**Surface energy, net spin moment per atom, density of states near the Fermi level and work function of films with (111) faces**

This entry lists 6 films with (111) faces together with their surface energy, net spin moment per atom, density of states near the Fermi level and work function, which I obtained from PBEsol calculations in GPAW.

```
crystal     crystal structure   film  surface energy (J/m²)  net moment per atom (μB)  DOS within 0.2 eV of the Fermi level (states/eV per atom)  work function (eV)
CoCu3(111)         Cu3Au type  8.2 Å                  1.826                       0.3                                                      1.181               5.004
TiAg3(111)         Cu3Au type  9.4 Å                  1.087                       0.5                                                      1.169               4.372
Ni3Pt(111)         Cu3Au type  4.2 Å                  2.107                       0.7                                                      1.721               5.288
FeNi3(111)         Cu3Au type  4.0 Å                  2.358                       1.2                                                      1.120               5.133
Fe3Ni(111)         Cu3Au type  6.1 Å                  2.563                       2.1                                                      1.190               5.095
Fe(111)                   bcc  8.9 Å                  3.227                       2.3                                                      1.264               4.092
```

The work function ranges from 4.092 eV for Fe(111) to 5.288 eV for Ni3Pt(111). The work function and the net spin moment per atom appear unrelated here. A similar work function does not mean a similar net spin moment per atom here: FeNi3(111) has 5.133 eV and 1.2 μB, Fe3Ni(111) has 5.095 eV and 2.1 μB. The 3 crystals that contain nickel have a mean work function of 5.172 eV, the others one of 4.489 eV.